r2SCAN+rVV10 calculations with VASP 6.6.1 were performed for 10 crystals of space group Fm-3m, and the resulting densities of states near the Fermi level are given in the table. Prior to these calculations, all structures were relaxed with PBEsol. Unlike the other quantities, the mean atomic mass is fixed by the chemical formula and requires no calculation.

```
crystal	DOS within 0.2 eV of the Fermi level (states/eV per atom)	mean atomic mass (u)
NaLaTa2O6	0.283	61.98
Fe3Sn	0.802	71.56
Fe2SnPbO6	0.288	53.36
BaSrMo2O6	0.346	51.28
GaFe3	0.920	59.31
Al2SnPbO6	0.400	47.59
Fe3Si	0.677	48.91
SrIrPb2O6	0.591	79.02
BaSrW2O6	0.311	68.86
Rb2WCl6	1.187	63.05
```

Among the crystals listed, Rb2WCl6 exhibits the highest density of states near the Fermi level, at 1.187 states/eV per atom, while NaLaTa2O6 exhibits the lowest, at 0.283 states/eV per atom. The densities of states near the Fermi level are not ordered in any evident manner by the mean atomic masses.

NaLaTa2O6 and Rb2WCl6 have nearly the same mean atomic mass (61.98 u and 63.05 u) but clearly different densities of states near the Fermi level (0.283 states/eV per atom and 1.187 states/eV per atom). The mean density of states near the Fermi level is 0.370 states/eV per atom for the 6 members that contain oxygen and 0.897 states/eV per atom for the remainder of the set.